The table lists the densities of states near the Fermi level of 15 crystals of space group Cmcm, calculated with LDA in GPAW 26.7.0. Structures come from a prior relaxation with PBEsol. Of the quantities shown, the mean atomic mass is the one set by the formula alone.

```
crystal  mean atomic mass (u)  DOS within 0.2 eV of the Fermi level (states/eV per atom)
CePt                    167.6                                                      3.221
CeAl2Ni                  63.2                                                      2.043
HfTiSi                   84.8                                                      1.251
AuPd2                   136.6                                                      1.247
AlCoRu                   62.3                                                      1.057
AlNiRu                   62.2                                                      0.909
AlPtRu                  107.7                                                      0.862
ZrAl                     59.1                                                      0.802
TiAl2                    33.9                                                      0.718
ZrNi                     75.0                                                      0.683
LaMnSi2                  62.5                                                      0.548
CaSn                     79.4                                                      0.500
YAl2Ni                   50.4                                                      0.473
ZrPt                    143.2                                                      0.441
AgAu2Sn                 155.1                                                      0.300
```

The density of states near the Fermi level ranges from 0.300 states/eV per atom for AgAu2Sn to 3.221 states/eV per atom for CePt. Sorting by the density of states near the Fermi level leaves the mean atomic mass without a clear pattern.